## Films that contain cadmium: electron affinity and minimum direct gap

The table lists 16 films that contain cadmium together with their electron affinity and minimum direct gap, as calculated with HSE06 in VASP 6.6.1. For the geometry, we relied on structures relaxed earlier with PBE.

| crystal | crystal structure | film | electron affinity (eV) | minimum direct gap (eV) |
|---|---|---|---|---|
| Cs2CdF4(001) | I4/mmm | 14.9 Å | 1.1 | 6.523 |
| KCdCl3(010) | Pnma | 4.1 Å | 2.9 | 5.625 |
| ZnCdTe2(11-20) | P3m1 | 6.7 Å | 3.3 | 2.688 |
| Zn4CdTe5(100) | I-4m2 | 8.9 Å | 3.3 | 2.402 |
| MgCd2Te3(11-20) | P3m1 | 7.0 Å | 3.4 | 2.507 |
| MgCdTe2(11-20) | R3m | 9.3 Å | 3.5 | 2.631 |
| CdHgTeSe(11-20) | R3m | 4.6 Å | 3.6 | 2.311 |
| Cd2SeS(11-20) | P3m1 | 6.4 Å | 3.8 | 2.770 |
| Cd5Te3Se2(010) | Cm | 9.1 Å | 3.9 | 2.127 |
| CdPbTe2(10-10) | R-3m | 7.8 Å | 3.9 | 1.427 |
| Cd3TeSeS(11-20) | P3m1 | 8.8 Å | 4.0 | 2.156 |
| HgCdTe2(11-20) | P3m1 | 11.7 Å | 4.1 | 1.508 |
| CdSe(110) | zinc blende | 10.9 Å | 4.2 | 2.090 |
| CdSbS2Cl(001) | Pnma | 6.4 Å | 4.2 | 2.030 |
| CdHgSeS(11-20) | R3m | 8.6 Å | 4.4 | 1.823 |
| MgZn2CdO4(010) | Amm2 | 8.0 Å | 4.9 | 0.616 |

MgZn2CdO4(010) comes out on top for electron affinity with 4.9 eV, while Cs2CdF4(001) sits at the bottom with 1.1 eV. On the whole, the minimum direct gap goes down as the electron affinity goes up, although some crystals may not fit the trend. A case that breaks the pattern is Cd2SeS(11-20) next to Zn4CdTe5(100). Its electron affinity is larger, 3.8 eV compared with 3.3 eV, and still its minimum direct gap is larger, 2.770 eV compared with 2.402 eV.